# Crystals of space group P6_3/mmc: density, formation energy and mean nearest-neighbour distance

We ran MACE-MPA-0 calculations in MACE 0.3.16 for 17 crystals of space group P6_3/mmc. The table shows the resulting density, formation energy and mean nearest-neighbour distance.

```
crystal,density (g/cm³),formation energy (eV/atom),mean nearest-neighbour distance (Å)
Ni2Si,7.335,-0.50,2.334
YTiO3,4.757,-3.33,2.053
LiGePb,6.876,-0.04,2.988
InCu2,8.612,0.10,2.619
SrAlSn,4.498,-0.45,2.947
CoIrSi,12.648,-0.39,2.407
BaZrSe3,5.232,-1.60,2.892
SrPdAs,6.216,-0.97,2.786
SrInSn,5.681,-0.52,3.082
SrGaSn,5.372,-0.56,2.945
RbScO2,3.981,-2.54,2.267
Sr4Au3PtAs4,7.965,-0.95,2.813
BaVS3,4.304,-1.36,2.568
Ti2GeC,5.599,-0.85,2.279
BaZrS3,4.062,-1.76,2.754
Nb2AsC,7.748,-0.65,2.355
TiCo2,7.345,-0.31,2.486
```

Of all entries, InCu2 has the highest formation energy, 0.10 eV/atom. YTiO3 has the lowest one, -3.33 eV/atom. Where the formation energy is higher, the density is usually higher too. SrAlSn breaks the pattern when set beside SrPdAs. Its formation energy is higher (-0.45 eV/atom against -0.97 eV/atom). Its density, however, is lower (4.498 g/cm³ against 6.216 g/cm³). The series SrAlSn -0.45 eV/atom, SrGaSn -0.56 eV/atom, SrInSn -0.52 eV/atom changes one element down a group. The formation energy rises at some steps and falls at others.